For 10 crystals that contain chlorine I ran r2SCAN+D4 calculations in VASP. The table gives the resulting minimum direct gaps. I relaxed all crystal structures with PBE+D3(BJ) before these calculations. Unlike the other columns, the mean atomic mass needs no calculation. The formula gives it.

| crystal | minimum direct gap (eV) | mean atomic mass (u) |
|---|---|---|
| CuTe2Cl (P2_1/c) | 0.9 | 88.55 |
| Br2Cl3F3 (Cm) | 1.8 | 40.39 |
| Bi4BrCl3O4 (Amm2) | 2.9 | 90.51 |
| BiSCl (Pnma) | 2.2 | 92.16 |
| GaCuCl4 (Cmmm) | 0.4 | 45.84 |
| LiAuICl (Pmm2) | 1.6 | 91.56 |
| AsPN2Cl4 (Cm) | 3.4 | 34.46 |
| BiSeCl (Pnma) | 2.0 | 107.80 |
| CuAuICl (Pmm2) | 0.5 | 105.72 |
| BiClO (Pnma) | 3.7 | 86.81 |

The minimum direct gap and the mean atomic mass show no clear connection here. The minimum direct gap is largest for BiClO, with 3.7 eV, and smallest for GaCuCl4, with 0.4 eV.